The band gap and effective electron mass of 7 crystals of three elements are given below. These values come from calculations with LDA in VASP 6.6.1. The crystal structures were relaxed beforehand with rev-vdW-DF2. The mean atomic mass is not a calculated result. It follows directly from the chemical formula.

```
crystal    structure  mean atomic mass (u)  band gap (eV)  electron mass (mₑ)
BePbF4          Pnma                  48.7            5.0                0.79
Al3B5N8         Pmm2                  15.4            2.6                0.69
CdPSe3           R-3                  76.1            1.0                0.16
Ge2SeS        Pmn2_1                  64.1            0.7                0.28
Sc2Ge2Te5      P-3m1                  97.0            0.6                0.50
MoTeSe            Cm                 100.8            0.6                0.57
W2Te3Se        P-6m2                 138.2            0.5                0.58
```

For BePbF4 the band gap is 5.0 eV, the largest value in the table. For W2Te3Se it is 0.5 eV, the smallest value. Next we compare the mean atomic mass with the band gap. Crystals with a higher mean atomic mass mostly have a smaller band gap. An exception to the trend: BePbF4 has a higher mean atomic mass than Al3B5N8 (48.7 u against 15.4 u), but a larger band gap (5.0 eV against 2.6 eV). Some crystals here contain selenium, namely 4 of them. Their band gap averages 0.7 eV. The rest average 2.7 eV.